**Results for crystals that contain niobium: formation energies**

I have now computed formation energies for 11 crystals that contain niobium with LAK, running VASP 6.6.1, and the results are collected in the following table. I list the mean atomic mass for reference. It comes from the chemical formula, not from the calculations.

```
crystal             formation energy (eV/atom)  mean atomic mass (u)
Lu2NbAlO7 (Cm)                         -3.4633                  52.9
BaSrZrNbO6 (F-43m)                     -3.3271                  50.5
NbN (NiAs type)                        -1.2627                  53.5
TaNbCN (P4/mmm)                        -0.7261                  75.0
NbB2 (I4_1/amd)                        -0.7204                  38.2
TaNb3C4 (Pm-3m)                        -0.6500                  63.5
NbAlB4 (Pmmm)                          -0.3128                  27.2
TiTaNb2Re4 (P2/m)                      -0.3083                 144.9
NbMo (CsCl type)                       -0.1210                  94.4
NbMo (Cmm2)                            -0.0571                  94.4
NbBi (I4_1md)                           0.3962                 150.9
```

Of the crystals in the table, NbBi has the highest formation energy (0.3962 eV/atom) and Lu2NbAlO7 the lowest formation energy (-3.4633 eV/atom). Broadly, a crystal with a higher formation energy also has a higher mean atomic mass in these results. The trend fails for NbAlB4 and NbN. NbAlB4 leads in formation energy, -0.3128 eV/atom to -1.2627 eV/atom, and yet its mean atomic mass of 27.2 u is lower than the 53.5 u of NbN.